Below are band gaps of 15 crystals that contain gallium, calculated with G0W0@PBEsol using VASP. The structures used here had earlier been relaxed with LDA. Only the mean atomic mass is not calculated. It is fixed by the formula.

| crystal | mean atomic mass (u) | band gap (eV) |
|---|---|---|
| GaAlSb2 (P-4m2) | 85 | 1.023 |
| Ga3SbAsP (Imm2) | 73 | 1.131 |
| GaIn2P3 (Cm) | 65 | 1.494 |
| GaIn2P3 (Imm2) | 65 | 1.677 |
| GaAlAs2 (R3m) | 62 | 1.838 |
| GaAlAs2 (P-4m2) | 62 | 1.821 |
| GaP (zinc blende) | 50 | 2.002 |
| Al2GaInP4 (Pm) | 45 | 2.022 |
| GaCuO2 (P6_3/mmc) | 41 | 2.268 |
| Ga3AlN4 (P3m1) | 37 | 3.817 |
| ScAlGaInO6 (R3) | 35 | 5.132 |
| AlGa2N3 (P3m1) | 35 | 3.840 |
| AlGaO3 (R3c) | 29 | 6.526 |
| LiGaO2 (P4/mmm) | 27 | 3.578 |
| Al5GaN6 (P31m) | 24 | 5.497 |

On the whole, band gap runs against mean atomic mass: where the mean atomic mass is higher, the band gap tends to be smaller. Compare ScAlGaInO6 with LiGaO2. ScAlGaInO6 has the higher mean atomic mass, 35 u against 27 u, and still its band gap of 5.132 eV is larger than the 3.578 eV of LiGaO2. Band gap ranges from 1.023 eV for GaAlSb2 up to 6.526 eV for AlGaO3. Averaged over the 4 crystals that contain oxygen, the band gap is 4.376 eV. The remaining crystals average 2.378 eV.